Calculated densities of states near the Fermi level of crystals that contain tantalum

For 10 crystals that contain tantalum, the densities of states near the Fermi level were calculated with vdW-DF-cx, using SIESTA 5.4.2. The results are gathered in the table below. The crystal structures were relaxed beforehand with PBE, a different method from the one used for these values. We should keep in mind that the mean atomic mass is taken from the formula. It is not a calculated result.

| crystal | structure | mean atomic mass (u) | DOS within 0.2 eV of the Fermi level (states/eV per atom) |
|---|---|---|---|
| ScTaGe4 | F222 | 86 | 0.35 |
| ZrTa2C3 | Immm | 82 | 0.29 |
| Zr3Ta3In4 | Amm2 | 128 | 0.81 |
| TiTaB2 | R-3m | 63 | 0.37 |
| Zr3Ta3Ga4 | Amm2 | 110 | 0.71 |
| TaNbB2 | R-3m | 74 | 0.20 |
| Zr3Ta3Pb4 | Amm2 | 165 | 0.54 |
| Zr3Ta3Sn4 | Amm2 | 129 | 0.41 |
| TaWB2 | R-3m | 97 | 0.35 |
| TaW4 | Fmmm | 183 | 0.41 |

There is a tendency in the table for the density of states near the Fermi level to be higher where the mean atomic mass is higher. An exception is TaW4. Its mean atomic mass (183 u) is higher than that of Zr3Ta3In4 (128 u), while its density of states near the Fermi level (0.41 states/eV per atom) is lower than that of Zr3Ta3In4 (0.81 states/eV per atom).